### Calculated elastic constant C13, Poisson's ratio, effective electron mass and maximum zone-centre phonon frequency without LO shift of crystals that contain copper

Here we look at 7 crystals that contain copper. For each of them the table gives the elastic constant C13, Poisson's ratio, effective electron mass and maximum zone-centre phonon frequency without LO shift, calculated with PBEsol in the unnamed code.

| crystal | C13 (GPa) | Poisson's ratio | electron mass (mₑ) | max. phonon at Γ, no LO shift (cm⁻¹) |
|---|---|---|---|---|
| Al3CuAs2Se2 (P-4m2) | 57.34 | 0.300 | 0.1 | 394 |
| LuCuO2 (R-3m) | 103.07 | 0.371 | 0.7 | 685 |
| LiTaCu2S4 (P-42m) | 3.68 | 0.260 | 1.1 | 431 |
| CuBiO2 (R-3m) | 97.26 | 0.416 | 0.4 | 622 |
| Mg2GaCuSe4 (I-42m) | 48.53 | 0.345 | 0.1 | 302 |
| ScCuTe2 (I-42d) | 48.41 | 0.441 | 1.5 | 237 |
| Be2AlCuS4 (I-42m) | 74.35 | 0.279 | 0.4 | 569 |

Crystals with a higher maximum zone-centre phonon frequency without LO shift tend to have a higher elastic constant C13 as well. LiTaCu2S4 and Mg2GaCuSe4 are one example that goes against this tendency. LiTaCu2S4 has the higher maximum zone-centre phonon frequency without LO shift (431 cm⁻¹ against 302 cm⁻¹), but its elastic constant C13 is lower: 3.68 GPa against 48.53 GPa. The elastic constant C13 of LuCuO2, 103.07 GPa, is the highest in the table, while that of LiTaCu2S4, 3.68 GPa, is the lowest.